# Crystals of three elements: calculated Poisson's ratio, bulk modulus and Debye temperature

The table below lists the Poisson's ratio, bulk modulus and Debye temperature of 8 crystals of three elements, calculated at the PET-OMat-S level with UPET.

| crystal | Poisson's ratio | bulk modulus (GPa) | elastic Debye temperature (K) |
|---|---|---|---|
| Cd4TeS3 (P-43m) | 0.35 | 47 | 194 |
| La2Co2I (P-6m2) | 0.29 | 51 | 216 |
| Ca3Te2Se (P-6m2) | 0.26 | 39 | 247 |
| Mg6Sb3As (R-3m) | 0.27 | 39 | 271 |
| CoIr3W2 (R-3m) | 0.27 | 294 | 397 |
| MnCoNi2 (C2/m) | 0.27 | 135 | 435 |
| CoPdSi2 (Pmc2_1) | 0.29 | 166 | 475 |
| Ta5VC6 (C2/m) | 0.27 | 308 | 539 |

A higher bulk modulus is mostly found in crystals whose Debye temperature is also higher. This trend does not hold for every pair, however. Of Mg6Sb3As and La2Co2I, Mg6Sb3As has the higher Debye temperature (271 K against 216 K), yet its bulk modulus (39 GPa) is lower than that of La2Co2I (51 GPa).